The 16 crystals that contain yttrium in the table are listed with their band gaps. These were obtained from calculations with SCAN in VASP. Before these calculations, the structures were relaxed with LDA. The mean atomic mass requires no calculation beyond the formula.

```
crystal,structure,band gap (eV),mean atomic mass (u)
YInAg4,F-43m,0.000,106
YSc,WC type,0.000,67
YInAg2Au2,Imm2,0.000,136
LuYTa2O8,C2,4.430,63
YClO,P4/nmm,5.406,47
LaY,WC type,0.000,114
YAuS2O8,Amm2,1.844,40
YInAu4,F-43m,0.000,165
LiYS2O8,Amm2,5.657,24
LuY,WC type,0.000,132
YScTa2O8,C2,4.286,52
Y4ZrHfSi2O14,Cm,5.283,41
DyY,WC type,0.000,126
YCuS2O8,Amm2,2.399,29
Y2AlGa2InN6,P1,2.740,45
YAgS2O8,Amm2,3.207,32
```

Crystals with a higher mean atomic mass mostly have a smaller band gap. Compare LuYTa2O8 with YAuS2O8: the mean atomic mass is 63 u and 40 u, so LuYTa2O8 has the higher mean atomic mass. The band gap of LuYTa2O8 (4.430 eV) is nevertheless larger than that of YAuS2O8 (1.844 eV).